This table collects the calculated electron affinity and ionisation energy of 6 sheets that contain fluorine. Quantum ESPRESSO 7.5 serves for all calculations, which use PBE.

```
crystal  electron affinity (eV)  ionisation energy (eV)
TiSnF8                      6.7                  10.711
CuF2                        6.8                   7.383
PbF2                        3.5                   6.986
ZrSnF6                      2.0                   6.973
TlF                         2.1                   5.677
CoF2                        5.6                   5.984
```

- A higher ionisation energy mostly goes with a larger electron affinity in this set.
- TiSnF8 and CuF2 illustrate a departure: the ionisation energy is 10.711 eV for TiSnF8 and 7.383 eV for CuF2, but the electron affinity of TiSnF8 (6.7 eV) is smaller than that of CuF2 (6.8 eV).
- With 6.8 eV, CuF2 reaches the largest electron affinity of the set. ZrSnF6 marks the other end with 2.0 eV.